# A table of crystals of space group I-4m2 that contain antimony with their lattice parameter a, transverse speed of sound and elastic constant C11

We consider 10 crystals of space group I-4m2 that contain antimony. Their lattice parameter a, transverse speed of sound and elastic constant C11, given in the table, are results of PBEsol calculations carried out in the unnamed code.

| crystal | a (Å) | transverse speed of sound (km/s) | C11 (GPa) |
|---|---|---|---|
| AlGa4Sb5 | 4.336 | 2.42 | 98.74 |
| GaIn2Sb3 | 4.510 | 2.01 | 79.04 |
| In2CuSbSe2 | 4.323 | 1.84 | 89.16 |
| In5Sb2P3 | 4.339 | 2.21 | 95.26 |
| GaIn2Sb2P | 4.362 | 2.22 | 92.17 |
| Ga3In2Sb5 | 4.439 | 2.12 | 84.43 |
| AlGa2In2Sb5 | 4.444 | 2.17 | 86.02 |
| Ga2InSb3 | 4.419 | 2.15 | 86.02 |
| AlGa2Sb3 | 4.336 | 2.44 | 98.68 |
| GaIn2SbAs2 | 4.308 | 2.15 | 91.97 |

Among these crystals, AlGa4Sb5 has the highest elastic constant C11 and GaIn2Sb3 the lowest. In most cases, the crystals whose transverse speed of sound is higher are also those whose elastic constant C11 is higher.

One exception is Ga3In2Sb5. Its transverse speed of sound of 2.12 km/s exceeds the 1.84 km/s of In2CuSbSe2, while its elastic constant C11, at 84.43 GPa, is lower than that of In2CuSbSe2, at 89.16 GPa. The mean elastic constant C11 is 94.48 GPa among the 3 crystals that contain aluminium and 88.29 GPa among the rest.